Using GPAW 26.7.0 with PBEsol, the mean nearest-neighbour distance, density and formation energy were calculated for 12 crystals of space group P3m1, and the results are gathered in the table. The mean atomic mass is included for reference. It follows from the formula and is not an outcome of the calculations.

| crystal | mean nearest-neighbour distance (Å) | density (g/cm³) | formation energy (eV/atom) | mean atomic mass (u) |
|---|---|---|---|---|
| TiTaNbC3 | 2.1915 | 9.298 | -0.772 | 60 |
| BaSrHgBi2 | 3.2169 | 7.720 | -0.704 | 169 |
| MgCd2TeSe2 | 2.6296 | 5.015 | -0.654 | 89 |
| Zr3Nb3C4 | 2.1987 | 7.078 | -0.587 | 60 |
| Cd2HgSe2S | 2.5839 | 6.266 | -0.468 | 103 |
| Pb2TeS | 3.0208 | 7.998 | -0.385 | 144 |
| ZrNbC2 | 2.1444 | 6.372 | -0.237 | 52 |
| AlIn2Sb2As | 2.6335 | 5.241 | -0.121 | 96 |
| Ti2TaCu3 | 2.6536 | 8.959 | 0.155 | 78 |
| HfSiGe2 | 2.4841 | 6.050 | 0.278 | 88 |
| HgSiBi2 | 2.7344 | 7.940 | 0.362 | 162 |
| WSnC2 | 2.0724 | 9.540 | 0.800 | 82 |

Looking down the table, the crystals with a higher mean atomic mass mostly show a larger mean nearest-neighbour distance as well. Still, there are departures from the trend, such as Cd2HgSe2S and Ti2TaCu3. Here Cd2HgSe2S has the higher mean atomic mass, at 103 u against 78 u, while its mean nearest-neighbour distance is smaller, at 2.5839 Å against 2.6536 Å.

Calculations of this kind do not tell us whether all of these crystals can actually be made, and some of them exist only on paper.